This table holds calculated density of states near the Fermi level and defect formation energy for 14 point defects in crystals that contain phosphorus, obtained with r2SCAN in VASP.

```
crystal,crystal structure,defect,DOS within 0.4 eV of the Fermi level (states/eV per atom),defect formation energy (eV)
Sc7P3,P6_3mc,"Sc vacancy (site 1 of 3), cell of 39 atoms",0.87,2.7
TiZn3AgP4,P-43m,"Ti vacancy, cell of 35 atoms",0.50,5.1
Ta2WMoP4,Cm,"P vacancy (next to 1 Mo, 2 Ta and 3 W), cell of 23 atoms",0.47,3.7
TaNb7As2P6,Cm,"Nb vacancy (site 2 of 7), cell of 31 atoms",0.42,4.4
Nb4P3C,P3m1,"Nb vacancy (site 7 of 8), cell of 47 atoms",0.42,1.5
SrPd2AsP,I4mm,"P vacancy, cell of 24 atoms",0.41,1.5
GaP,rock salt,"P-on-Ga antisite, cell of 32 atoms",0.41,0.5
SrPt3P,P4/nmm,"Pt interstitial, cell of 31 atoms",0.29,1.1
MgZn2As2P4,P-42m,"As-on-Mg antisite, cell of 36 atoms",0.27,1.9
ZrCuSiP,P4/nmm,"Zr vacancy, cell of 31 atoms",0.26,5.0
Y3InP4,Pm-3m,"P vacancy (next to 6 Y), cell of 31 atoms",0.20,3.4
Mg3Sb2P4,P-43m,"Sb vacancy (site 2 of 2), cell of 35 atoms",0.17,-0.2
Al4Ga2PN5,P3m1,"Al vacancy (site 3 of 4), cell of 35 atoms",0.16,7.2
Al3PN2,P3m1,"N vacancy (site 1 of 4), cell of 35 atoms",0.12,6.1
```

The lowest density of states near the Fermi level in the table belonged to the N vacancy in Al3PN2 (0.12 states/eV per atom), the highest to the Sc vacancy in Sc7P3 (0.87 states/eV per atom). In this set, the density of states near the Fermi level did not follow the defect formation energy in any recognisable pattern.